For this part of the work we calculated the density of states near the Fermi level and work function of 7 films with (100) faces, using PBE as implemented in CP2K 2026.2, and the results are collected in the table below. The structures used here were relaxed beforehand with PBEsol.

| crystal | crystal structure | film | DOS within 0.2 eV of the Fermi level (states/eV per atom) | work function (eV) |
|---|---|---|---|---|
| RhIr3(100) | I4/mmm | 3.8 Å | 2.0 | 5.620 |
| PtRu3(100) | Imm2 | 8.1 Å | 1.5 | 4.764 |
| IrRe3(100) | I4/mmm | 5.8 Å | 1.3 | 5.110 |
| TiPdSi2(100) | Pmn2_1 | 3.9 Å | 0.7 | 4.551 |
| ZrTiSi2(100) | Pmn2_1 | 5.6 Å | 0.5 | 3.991 |
| NiPtSi(100) | I-4m2 | 7.8 Å | 0.5 | 4.982 |
| TiNi4Si2Ge(100) | – | 9 Å, Ti at the surface | 0.5 | 3.804 |

Of all the entries, RhIr3(100) shows the largest work function, namely 5.620 eV, and TiNi4Si2Ge(100) the smallest, namely 3.804 eV. There is a general tendency for the work function to be larger where the density of states near the Fermi level is higher, even if not every crystal follows it.

This tendency does not hold everywhere. TiPdSi2(100) has a higher density of states near the Fermi level than NiPtSi(100) (0.7 states/eV per atom against 0.5 states/eV per atom), yet its work function of 4.551 eV is smaller than the 4.982 eV of NiPtSi(100). The 3 crystals that contain titanium have a mean work function of 4.115 eV, against 5.119 eV for the remaining ones.